For 12 films with (010) faces, the surface energy and mean nearest-neighbour distance were calculated with PET-OMat-S using UPET and are given below.

<table>
<tr><th>crystal</th><th>crystal structure</th><th>film</th><th>surface energy (J/m²)</th><th>mean nearest-neighbour distance (Å)</th></tr>
<tr><td>SiO2(010)</td><td>Cc</td><td>8.8 Å</td><td>1.732</td><td>1.582</td></tr>
<tr><td>Al3Ga2InN6(010)</td><td>Cm</td><td>14.4 Å</td><td>1.883</td><td>1.905</td></tr>
<tr><td>TaCrN2(010)</td><td>Cm</td><td>4.1 Å</td><td>1.348</td><td>1.989</td></tr>
<tr><td>MnFe2Co(010)</td><td>Imm2</td><td>4.0 Å</td><td>2.361</td><td>2.353</td></tr>
<tr><td>AlGa4P5(010)</td><td>Imm2</td><td>9.7 Å</td><td>0.754</td><td>2.364</td></tr>
<tr><td>HfTiS4(010)</td><td>Pc</td><td>11.9 Å</td><td>0.310</td><td>2.413</td></tr>
<tr><td>TaNbP2(010)</td><td>Cm</td><td>5.0 Å</td><td>2.603</td><td>2.459</td></tr>
<tr><td>TiIrSi2(010)</td><td>P2_1/m</td><td>4.0 Å</td><td>1.483</td><td>2.481</td></tr>
<tr><td>TiSiGe(010)</td><td>Fdd2</td><td>6.5 Å</td><td>1.529</td><td>2.578</td></tr>
<tr><td>Ga3Sn(010)</td><td>Cm</td><td>5.2 Å</td><td>0.336</td><td>2.601</td></tr>
<tr><td>TiMo(010)</td><td>Cmmm</td><td>16.4 Å</td><td>1.946</td><td>2.666</td></tr>
<tr><td>Ba3Cd2Sb4(010)</td><td>C2/m</td><td>7.4 Å</td><td>0.467</td><td>3.037</td></tr>
</table>

The mean nearest-neighbour distance spans from 1.582 Å for SiO2(010) to 3.037 Å for Ba3Cd2Sb4(010). The surface energy and the mean nearest-neighbour distance show no clear relation in this table.